Runs in UPET with PET-OMAD-S gave the maximum zone-centre phonon frequency without LO shift, volume per atom and formation energy of the 17 crystals that contain mercury listed in the table. Mean atomic masses were taken from the formulas, not from the calculations.

```
crystal        structure  mean atomic mass (u)  max. phonon at Γ, no LO shift (cm⁻¹)  volume per atom (Å³)  formation energy (eV/atom)
Mg2HgS3             P3m1                    58                                 359.7                 23.43                      −1.004
Cu2HgSiS4          I-42m                    61                                 502.5                 18.74                      −0.445
MgHgSnSe2S2           C2                    81                                 336.4                 26.64                      −0.556
GaAgHg2S4         Pmn2_1                    88                                 337.3                 23.06                      −0.357
Zn3HgTe2S2          P3m1                    90                                 303.4                 24.84                      −0.403
KHgS                C2/m                    91                                 211.0                 27.40                      −0.688
Ag4HgRh2Si           R3m                   108                                 339.6                 15.63                      −0.003
Mg2CdHgTe4          P3m1                   109                                 259.0                 33.90                      −0.538
Mg2Hg2Te3Se           Cm                   114                                 269.3                 32.17                      −0.535
CdHg3Se2S2          P3m1                   117                                 265.9                 26.86                      −0.284
Zn2Hg3Te3Se2         R3m                   127                                 212.6                 29.59                      −0.262
Hg6TeSe3S2            C2                   136                                 252.6                 28.47                      −0.178
HgPbTeS           P4/mmm                   142                                 122.2                 26.94                      −0.235
ZnHg6Te6Se           R3m                   151                                 180.0                 32.87                      −0.164
NaHg3         Cu3Au type                   156                                 148.8                 23.19                      −0.212
HgTe           rock salt                   164                                  89.0                 26.99                      −0.066
HgPbTe2           P6_3mc                   166                                 137.3                 39.95                      −0.108
```

A higher mean atomic mass tended to go with a higher formation energy in this table. HgPbTeS and Ag4HgRh2Si were one exception. Although HgPbTeS had the higher mean atomic mass (142 u, against 108 u for Ag4HgRh2Si), its formation energy of −0.235 eV/atom was lower than the −0.003 eV/atom of Ag4HgRh2Si.